**Calculated effective electron mass and band gap of crystals of space group P2_1/m**

This section collects the effective electron mass and band gap of 6 crystals of space group P2_1/m. Every value was obtained from r2SCAN calculations carried out in VASP. Structural relaxation had been carried out with PBE before the properties were calculated.

| crystal | electron mass (mₑ) | band gap (eV) |
|---|---|---|
| Mg2Ga2O5 | 0.35 | 3.07 |
| HfSnO4 | 0.45 | 3.23 |
| LaLuSe3 | 0.57 | 1.82 |
| ZrHfO4 | 0.92 | 4.80 |
| TiVO4 | 1.43 | 0.69 |
| HfTiO4 | 1.52 | 3.61 |

No clear relation between the effective electron mass and the band gap is apparent in this table.